### Lattice parameter a and density: values for crystals with the spinel structure

Listed here are 7 crystals with the spinel structure with their lattice parameter a and density. The values were calculated with SevenNet-0, using SevenNet 0.13.0.

| crystal | a (Å) | density (g/cm³) |
|---|---|---|
| TiNi2O4 | 8.42 | 5.11 |
| Ga2CdO4 | 8.75 | 6.27 |
| Sc2CdO4 | 9.09 | 4.70 |
| Ni2CuS4 | 9.54 | 4.73 |
| ZnCr2S4 | 10.04 | 3.91 |
| Al2CdS4 | 10.38 | 3.50 |
| MgIn2S4 | 10.88 | 3.94 |

As a rule, though not without exceptions, the crystals whose lattice parameter a is larger have the lower density. Compared with TiNi2O4, Ga2CdO4 has the larger lattice parameter a (8.75 Å against 8.42 Å) and yet the higher density (6.27 g/cm³ against 5.11 g/cm³). The density ranges from 3.50 g/cm³ for Al2CdS4 to 6.27 g/cm³ for Ga2CdO4.